We calculated the density and lattice parameter a of 7 crystals of space group Pa-3 that contain oxygen with SevenNet-0, using SevenNet. The results are listed below. No calculation is needed for the mean atomic mass, since the formula determines it.

```
crystal  density (g/cm³)  mean atomic mass (u)   a (Å)
TiO2                 4.6                    27  4.8796
SnO2                 7.2                    50  5.1758
PbO2                 9.8                    80  5.4600
ZnN2O6               2.8                    21  7.6328
MgO2                 3.2                    19  4.9014
IrO2                12.4                    75  4.9343
RuO2                 7.5                    44  4.8979
```

IrO2 has the highest density in the table, 12.4 g/cm³, and ZnN2O6 has the lowest density, 2.8 g/cm³. Crystals with a higher mean atomic mass mostly have a higher density as well. The tendency does not hold for SnO2 and RuO2. Although SnO2 has a higher mean atomic mass (50 u against 44 u), its density of 7.2 g/cm³ is lower than the 7.5 g/cm³ of RuO2. Density is mean atomic mass over volume per atom. The atoms of SnO2 are heavier than those of RuO2, but the volume per atom of 11.55 Å³ against 9.79 Å³ is larger by more, so SnO2 is less dense.